### The volume per atom and density of crystals with the rock-salt structure

In the following table I have gathered the volume per atom and density of 10 crystals with the rock-salt structure, which were obtained from PBE calculations carried out in the unnamed code. While the other values come from the calculations, the mean atomic mass is fixed by the formula of each crystal.

```
crystal  mean atomic mass (u)  volume per atom (Å³)  density (g/cm³)
PtS                     113.6                  16.1           11.723
GaBi                    139.4                  27.0            8.577
SnC                      65.4                  13.8            7.842
SiPb                    117.6                  25.2            7.760
CuSb                     92.7                  19.9            7.717
GaSb                     95.7                  24.4            6.524
GaAs                     72.3                  19.6            6.124
AlCo                     43.0                  13.7            5.199
ZnS                      48.7                  16.6            4.871
CaH                      20.5                  17.0            2.003
```

Crystals with a higher density tend to have a higher mean atomic mass as well, although this is a general tendency and not a strict rule. An example that breaks the trend is SnC, whose density of 7.842 g/cm³ is higher than the 6.524 g/cm³ of GaSb, but whose mean atomic mass of 65.4 u is lower than the 95.7 u of GaSb. It may seem surprising that GaSb is less dense than SnC even though its atoms are heavier. The explanation is that each atom of GaSb occupies 24.4 Å³, against 13.8 Å³ for SnC, and since density is mean atomic mass over volume per atom, the extra space more than makes up for the heavier atoms. In the series GaAs 6.124 g/cm³, GaSb 6.524 g/cm³, GaBi 8.577 g/cm³, only one element changes as it moves down a group of the periodic table, and the density rises at each step. Of all the crystals in the table, PtS has the highest density at 11.723 g/cm³, while CaH has the lowest density at 2.003 g/cm³.